# Point defects in crystals that contain silicon, calculated change in volume per atom and distance to the site's neighbours

The table lists change in volume per atom and distance to the site's neighbours for 16 point defects in crystals that contain silicon. All values were calculated with SevenNet-0 in SevenNet 0.13.0.

| crystal | crystal structure | defect | change in volume (%) | mean distance to neighbours (Å) |
|---|---|---|---|---|
| SiGeSn2 | R3m | 14.3% Sb | 2.7 | 2.7601 |
| Si3Sn | Cm | Al-doped, cell of 24 atoms | 0.6 | 2.5587 |
| HfSiC2 | R3m | In-doped, cell of 28 atoms | 3.0 | 2.2580 |
| Si3Ge3Sn2 | P3m1 | 16.7% Al | 0.9 | 2.6219 |
| Si7Ge | R3 | Sb-doped, cell of 32 atoms | 1.6 | 2.6574 |
| NiRuSi2 | Pmn2_1 | 25% Al | 1.6 | 2.5360 |
| Si2N2O | Cmc2_1 | 6.25% Ru | 1.9 | 1.9119 |
| ScInSiGeO7 | P1 | F-doped, cell of 33 atoms | 1.6 | 1.8202 |
| HfVSi | P4/nmm | Al-doped, cell of 24 atoms | 1.1 | 2.6926 |
| Na2CdSiO4 | C222_1 | In-doped, cell of 32 atoms | 4.3 | 2.0646 |
| SiGeO4 | Cmmm | Ta-doped, cell of 24 atoms | 4.0 | 2.0000 |
| SiGe5 | P3m1 | P-doped, cell of 36 atoms | -0.1 | 2.4426 |
| Ge2SiN4 | P2_1/m | O-doped, cell of 28 atoms | 0.5 | 1.8894 |
| SnSiO4 | P-42_1m | 12.5% N | 2.9 | 2.0827 |
| VSiC2 | P3m1 | 12.5% P | 7.0 | 2.2607 |
| TiSiC2 | P3m1 | Ta-doped, cell of 32 atoms | 0.6 | 2.0513 |

For these crystals, the change in volume per atom and the distance to the site's neighbours appear unrelated.